# Calculated density, volume per atom and band gap of crystals that contain arsenic

For 9 crystals that contain arsenic, the table gives the density, volume per atom and band gap as we calculate them with r2SCAN, using VASP.

| crystal | structure | density (g/cm³) | volume per atom (Å³) | band gap (eV) |
|---|---|---|---|---|
| Be2SiGeAsP3 | P1 | 3.4 | 17.61 | 1.00 |
| CsAsO2 | Pbcm | 4.4 | 22.64 | 4.23 |
| Al3InSb2As2 | P-4m2 | 4.4 | 27.48 | 1.31 |
| Al3Ga3Sb5As | P3m1 | 4.8 | 28.07 | 0.37 |
| GaIn4AsP4 | R3m | 4.8 | 25.17 | 0.49 |
| ZnSnAsP | Pmm2 | 5.0 | 23.86 | 0.41 |
| AlIn4As5 | R3m | 5.2 | 27.32 | 0.41 |
| Ga3In2As4N | R3m | 5.6 | 22.31 | 0.00 |
| CoPdAsP | Pmm2 | 7.8 | 14.50 | 0.00 |

In most cases, a higher density goes with a smaller band gap. CsAsO2 and Be2SiGeAsP3 go against this tendency. The density of CsAsO2 is higher (4.4 g/cm³ against 3.4 g/cm³), yet its band gap is larger (4.23 eV against 1.00 eV).